The values in the table are not measured but calculated: lattice parameter c and density of states near the Fermi level for 7 crystals of space group P6_422, obtained with PBE in GPAW.

| crystal | c (Å) | DOS within 0.2 eV of the Fermi level (states/eV per atom) |
|---|---|---|
| WPb2 | 7.617 | 0.677 |
| VSn2 | 7.396 | 0.675 |
| VGe2 | 6.632 | 0.653 |
| VGa2 | 6.617 | 0.913 |
| TaSi2 | 6.602 | 0.342 |
| VSi2 | 6.378 | 0.587 |
| WC2 | 5.484 | 0.323 |

In this set, no crystal has a density of states near the Fermi level above that of VGa2 (0.913 states/eV per atom), and none has one below that of WC2 (0.323 states/eV per atom). As a rule, the density of states near the Fermi level and the lattice parameter c rise together here, although the rule need not hold for every pair. A case that runs against it is VGa2, whose density of states near the Fermi level of 0.913 states/eV per atom exceeds the 0.675 states/eV per atom of VSn2, while its lattice parameter c of 6.617 Å is smaller than the value for VSn2, 7.396 Å.